For 10 crystals of two elements, r2SCAN+D3(BJ) calculations in the unnamed plane-wave code yield the density, birefringence and electronic permittivity shown in the table.

| crystal | structure | density (g/cm³) | birefringence, extraordinary less ordinary index | electronic relative permittivity |
|---|---|---|---|---|
| TiO2 | Fd-3m | 1.832 | 0.00 | 2.983 |
| Li2O | antifluorite | 2.139 | 0.00 | 2.731 |
| SiO2 | P4_12_12 | 2.442 | -0.01 | 2.263 |
| MgF2 | rutile | 3.213 | 0.01 | 1.954 |
| Mg3As2 | Pn-3m | 3.221 | 0.00 | 7.840 |
| CaO | rock salt | 3.425 | 0.00 | 3.530 |
| TiO2 | I4_1/amd | 3.909 | -0.09 | 6.007 |
| AgBr | zinc blende | 5.234 | 0.00 | 4.046 |
| Ge3N4 | I-43d | 5.819 | 0.00 | 5.274 |
| GeC | P3m1 | 5.957 | 0.04 | 7.531 |

A higher density usually goes with a higher electronic permittivity in this set. The trend fails for MgF2 against TiO2 (Fd-3m): MgF2 leads in density (3.213 g/cm³ against 1.832 g/cm³), but its electronic permittivity is lower (1.954 against 2.983). We see a further exception in AgBr versus Mg3As2. The density of AgBr is higher (5.234 g/cm³ against 3.221 g/cm³ for Mg3As2), and still the electronic permittivity of AgBr is lower, at 4.046 against 7.840. The electronic permittivity ranges from 1.954 for MgF2 up to 7.840 for Mg3As2. MgF2 and Mg3As2 have nearly the same density, 3.213 g/cm³ and 3.221 g/cm³, but clearly different electronic permittivities, 1.954 and 7.840.